Computed surface energy and work function of films that contain tantalum

For 10 films that contain tantalum, r2SCAN+SOC calculations in the unnamed code yield the surface energy and work function shown in the table.

```
crystal        crystal structure    film  surface energy (J/m²)  work function (eV)
TaAlCu2(110)              P4/mmm  10.1 Å                  1.992               4.433
HfTa2C3(001)              I4/mmm   6.7 Å                  1.764               3.478
Ta4W(100)                   I4/m  10.9 Å                  3.137               4.062
TaVC2(110)                P4/mmm   6.5 Å                  1.549               3.734
Ta3WMo2(101)              P4/mmm   9.1 Å                  3.373               3.818
TaMoN(110)                P4/nmm  10.8 Å                  2.528               3.776
Zr2TaGe2(100)             P4/mbm   3.5 Å                  2.433               3.927
Mg2TaPt3(101)             P4/mmm  11.1 Å                  1.936               4.243
Ta8W(100)                 I4/mmm  19.6 Å                  2.711               3.809
TaSn2(101)                I4/mcm   8.6 Å                  1.066               4.356
```

- Across the table, the work function and the surface energy vary without a clear connection.
- At 3.373 J/m², the surface energy of Ta3WMo2(101) is the highest in the set. TaSn2(101) has the lowest, 1.066 J/m².
- Averaged over the 3 crystals that contain tungsten, the surface energy is 3.074 J/m². The other crystals average 1.895 J/m².